# Computed minimum optical phonon frequency and density of crystals that contain oxygen

I ran MACE-MPA-0+D3(BJ) calculations in MACE for 9 crystals that contain oxygen, and the table collects the resulting minimum optical phonon frequency and density. The mean atomic mass is listed for reference. It is fixed by the formula rather than computed.

| crystal | min. optical phonon at Γ (cm⁻¹) | density (g/cm³) | mean atomic mass (u) |
|---|---|---|---|
| Al2GeO5 (Pnma) | 79 | 3.84 | 26 |
| Si2SnCO8 (P3m1) | -229 | 2.47 | 26 |
| ScZn2Al3O8 (Cm) | 108 | 4.40 | 27 |
| ZrTi5N4O6 (Cm) | 101 | 4.17 | 30 |
| SnSiO4 (C222_1) | 67 | 3.66 | 35 |
| AlGaCu2O4 (R-3m) | 60 | 5.64 | 36 |
| Sr3ZrTi2O9 (P-3m1) | -61 | 5.13 | 40 |
| SrTi2PbO6 (P4mm) | -88 | 6.54 | 49 |
| KScHf2O6 (Amm2) | 83 | 6.46 | 54 |

- Looking at the minimum optical phonon frequency, the range runs from -229 cm⁻¹ for Si2SnCO8 up to 108 cm⁻¹ for ScZn2Al3O8.
- The minimum optical phonon frequency does not say much about the mean atomic mass here. The two do not follow any clear pattern.
- Averaged over the 3 entries that contain aluminium, the minimum optical phonon frequency is 82 cm⁻¹, compared with -21 cm⁻¹ for the remaining ones.

A quick note on reading the phonon table: imaginary frequencies are listed as negative numbers, and any one of them means the structure isn't stable in this form. Some of these crystals exist only on paper, and calculations like these do not show whether all of them can be made.